Density of states near the Fermi level and net spin moment per atom computed for a set of films that contain cobalt

For 14 films that contain cobalt, the density of states near the Fermi level and net spin moment per atom were calculated with WC using FLEUR, and the results are given below. The crystal structures had been relaxed with PBEsol before these calculations.

| crystal | crystal structure | film | DOS within 0.2 eV of the Fermi level (states/eV per atom) | net moment per atom (μB) |
|---|---|---|---|---|
| FeCo2Si(110) | Heusler | 7.8 Å | 0.6 | 1.24 |
| Fe4Co(001) | I4/mmm | 21.1 Å | 1.0 | 2.34 |
| Co3Ir2(0001) | – | 10 Å, Ir at the surface | 1.1 | 1.05 |
| Co2B(101) | I4/mcm | 6.4 Å | 1.2 | 0.71 |
| Co2NiCu(100) | I4/mmm | 6.9 Å | 1.3 | 1.03 |
| CoIr2(0001) | CdI2 type | 19.1 Å | 1.3 | 0.54 |
| FeCo2Ru(110) | – | 8 Å, Ru at the surface | 1.0 | 1.89 |
| CoSi(110) | CsCl type | 11.7 Å | 0.6 | 0.20 |
| Mn2Fe5Co3(110) | – | 10 Å, Mn at the surface | 0.9 | 2.40 |
| CoAg(001) | – | 8 Å, Co at the surface | 1.7 | 0.95 |
| CoNi3(0001) | P6_3/mmc | 6.0 Å | 1.5 | 0.99 |
| CoCu2(100) | I4/mmm | 6.1 Å | 0.9 | 0.55 |
| Fe2CoNi(100) | Pmma | 7.0 Å | 1.2 | 1.91 |
| FeCo(11-20) | R-3m | 7.5 Å | 1.2 | 2.12 |

The net spin moment per atom showed no clear dependence on density of states near the Fermi level across the table. The mean net spin moment per atom was 1.98 μB for the 6 crystals that contain iron, and 0.75 μB for the rest. At 2.40 μB, Mn2Fe5Co3(110) showed the largest net spin moment per atom of the table. CoSi(110) showed the smallest net spin moment per atom, at 0.20 μB.